Oxygen interstitials: gap between filled and empty levels and defect formation energy

The table lists the gap between filled and empty levels and defect formation energy of 15 oxygen interstitials. All values were calculated with r2SCAN in GPAW 26.7.0.

| crystal | crystal structure | defect | gap between filled and empty levels (eV) | defect formation energy (eV) |
|---|---|---|---|---|
| Ba2ZnN2 | I4/mmm | O interstitial, cell of 26 atoms | 0.000 | -1.47 |
| Mg2Cd2TeSe3 | Pmm2 | O interstitial, cell of 33 atoms | 1.606 | -1.13 |
| TiVO3 | R3c | O interstitial, cell of 41 atoms | 0.000 | -0.93 |
| ZnCdTe2 | P-4m2 | O interstitial, cell of 33 atoms | 1.430 | -0.44 |
| ZrSO | P4/nmm | O interstitial, cell of 25 atoms | 1.489 | -0.10 |
| Ge3N4 | P31c | O interstitial, cell of 29 atoms | 2.273 | 1.23 |
| MgAlInO4 | Imma | O interstitial, cell of 29 atoms | 3.348 | 1.28 |
| SiGe5N8 | I-4 | O interstitial, cell of 29 atoms | 2.466 | 1.37 |
| KNa4Cl5 | R-3m | O interstitial, cell of 31 atoms | 3.963 | 1.42 |
| RuGe | CsCl type | O interstitial, cell of 33 atoms | 0.000 | 1.72 |
| TiO2 | P4_2/mnm | O interstitial, cell of 25 atoms | 2.466 | 2.10 |
| HfGeO4 | I4_1/a | O interstitial, cell of 25 atoms | 4.838 | 2.56 |
| ZnCO3 | R-3c | O interstitial, cell of 41 atoms | 4.166 | 3.13 |
| SiO2 | P4_2/mnm | O interstitial, cell of 25 atoms | 6.344 | 5.97 |
| MgO | wurtzite | O interstitial, cell of 37 atoms | 4.119 | 7.26 |

The highest defect formation energy in the table belongs to the O interstitial in MgO (7.26 eV). The lowest defect formation energy belongs to the O interstitial in Ba2ZnN2 (-1.47 eV). A trend links the two properties. When the gap between filled and empty levels is larger, the defect formation energy is usually higher as well. The O interstitial in Mg2Cd2TeSe3 and the O interstitial in RuGe go against this trend. The gap between filled and empty levels of the O interstitial in Mg2Cd2TeSe3 is larger (1.606 eV against 0.000 eV). Yet its defect formation energy is lower: -1.13 eV against 1.72 eV. The O interstitial in KNa4Cl5 and the O interstitial in TiO2 form another counterexample. The gap between filled and empty levels of the O interstitial in KNa4Cl5 is larger (3.963 eV against 2.466 eV), while its defect formation energy is lower (1.42 eV against 2.10 eV). For the 8 crystals that contain oxygen, the defect formation energy averages 2.66 eV. The remaining crystals average 0.39 eV. Neutral defects are assumed throughout. Energies refer to the pure elements as the source and sink of atoms.